We calculated the distance to the site's neighbours and change in volume per atom of 9 lead-doped crystals with PET-MAD-S 1.6+D3(BJ). The runs were done in UPET. The table below collects the results.

| crystal | crystal structure | defect | mean distance to neighbours (Å) | change in volume (%) |
|---|---|---|---|---|
| RuSb2 | Pnnm | Pb-doped, cell of 24 atoms | 2.912 | 0.58 |
| AlSb | Cmc2_1 | Pb-doped, +0.5% biaxial strain in the (11-20) plane, cell of 32 atoms | 2.899 | 0.89 |
| Al8Se7S | Cm | Pb-doped, cell of 32 atoms | 2.731 | 0.80 |
| Ga5SbAs4 | R3m | Pb-doped, cell of 30 atoms | 2.691 | 2.78 |
| Ga3InAs4 | P-43m | Pb-doped, cell of 32 atoms | 2.657 | 1.04 |
| Ga2In3P5 | R3m | Pb-doped, cell of 30 atoms | 2.600 | 1.06 |
| Sc3AlN4 | R-3m | Pb-doped, cell of 32 atoms | 2.288 | 2.13 |
| Al2Ga3InN6 | Pm | Pb-doped, cell of 24 atoms | 2.152 | 4.59 |
| AlAgO2 | P6_3/mmc | Pb-doped, cell of 32 atoms | 2.125 | 6.22 |

The change in volume per atom spans from 0.58 % for Pb-doped RuSb2 to 6.22 % for Pb-doped AlAgO2. Crystals with a larger distance to the site's neighbours tend to have a smaller change in volume per atom. The trend is not strict. Compare Pb-doped Ga5SbAs4 with Pb-doped Ga2In3P5. The distance to the site's neighbours is larger for Pb-doped Ga5SbAs4 (2.691 Å against 2.600 Å). The change in volume per atom is larger for Pb-doped Ga5SbAs4 (2.78 % against 1.06 %).